# Sheets that contain sulfur: energy above the bulk and density of states near the Fermi level

Listed below are 10 sheets that contain sulfur with their energy above the bulk and density of states near the Fermi level, as calculated with PBE+D3(BJ) in GPAW.

```
crystal              form  energy above the bulk (J/m²)  DOS within 0.2 eV of the Fermi level (states/eV per atom)
ReSeS            5 layers                          0.68                                                        0.7
ReMo2S6          2 layers                          0.60                                                        0.5
HfW2MoSe4S4      2 layers                          0.58                                                        0.4
ZrTaS4           4 layers                          0.55                                                        0.4
SnTeS            2 layers                          0.35                                                        0.3
Hf3TaSe7S    single layer                          0.47                                                        0.3
ZrTaSnS6     single layer                          0.41                                                        0.2
TiSnSeS3         2 layers                          0.41                                                        0.2
Nb2PdSe3S3   single layer                          0.53                                                        0.2
GeSeS            3 layers                          0.39                                                        0.1
```

The crystals with the higher density of states near the Fermi level generally also had the higher energy above the bulk. An exception was SnTeS: its density of states near the Fermi level of 0.3 states/eV per atom was higher than the 0.2 states/eV per atom of ZrTaSnS6, yet its energy above the bulk, 0.35 J/m², was lower than that of ZrTaSnS6, 0.41 J/m². The 3 crystals that contain tin had a mean energy above the bulk of 0.39 J/m², the others a mean of 0.54 J/m².